Calculated maximum zone-centre phonon frequency without LO shift, elastic constant C12 and shear modulus of crystals of three elements

Below you will find 14 crystals of three elements. Their maximum zone-centre phonon frequency without LO shift, elastic constant C12 and shear modulus were computed with SevenNet-0 in SevenNet.

<table>
<tr><th>crystal</th><th>structure</th><th>max. phonon at Γ, no LO shift (cm⁻¹)</th><th>C12 (GPa)</th><th>shear modulus (GPa)</th></tr>
<tr><td>LiNbO3</td><td>R-3c</td><td>830.5</td><td>65.2</td><td>72.73</td></tr>
<tr><td>TiSiC2</td><td>P-4m2</td><td>674.7</td><td>119.6</td><td>61.45</td></tr>
<tr><td>VMnFe4</td><td>P6_3mc</td><td>403.8</td><td>109.2</td><td>61.31</td></tr>
<tr><td>TaHgO3</td><td>cubic perovskite</td><td>431.2</td><td>106.2</td><td>61.27</td></tr>
<tr><td>Al2RhRu</td><td>P4/mmm</td><td>371.6</td><td>158.4</td><td>57.50</td></tr>
<tr><td>VNiSi</td><td>half-Heusler</td><td>325.0</td><td>149.0</td><td>39.43</td></tr>
<tr><td>Al2GaNi2</td><td>P3m1</td><td>306.7</td><td>105.6</td><td>39.39</td></tr>
<tr><td>Al3Ga2As5</td><td>R3m</td><td>307.8</td><td>44.1</td><td>31.05</td></tr>
<tr><td>Ni2CuS4</td><td>spinel</td><td>450.1</td><td>95.7</td><td>30.70</td></tr>
<tr><td>CoNi2Ge6</td><td>I4/mmm</td><td>215.5</td><td>91.4</td><td>18.11</td></tr>
<tr><td>Ga5InSb6</td><td>R3</td><td>179.8</td><td>30.7</td><td>14.60</td></tr>
<tr><td>Co3Pt4Sn4</td><td>P3m1</td><td>192.6</td><td>144.8</td><td>8.29</td></tr>
<tr><td>K2Ba3Sr3</td><td>R3m</td><td>97.9</td><td>13.1</td><td>5.36</td></tr>
<tr><td>CsSb2Se6</td><td>Fd-3m</td><td>161.7</td><td>34.5</td><td>2.45</td></tr>
</table>

If you compare pairs of crystals, the one with the higher maximum zone-centre phonon frequency without LO shift mostly also has the higher shear modulus. Compare Ni2CuS4 with Al2RhRu: Ni2CuS4 has a higher maximum zone-centre phonon frequency without LO shift (450.1 cm⁻¹ versus 371.6 cm⁻¹), and still its shear modulus of 30.70 GPa is lower than the 57.50 GPa of Al2RhRu.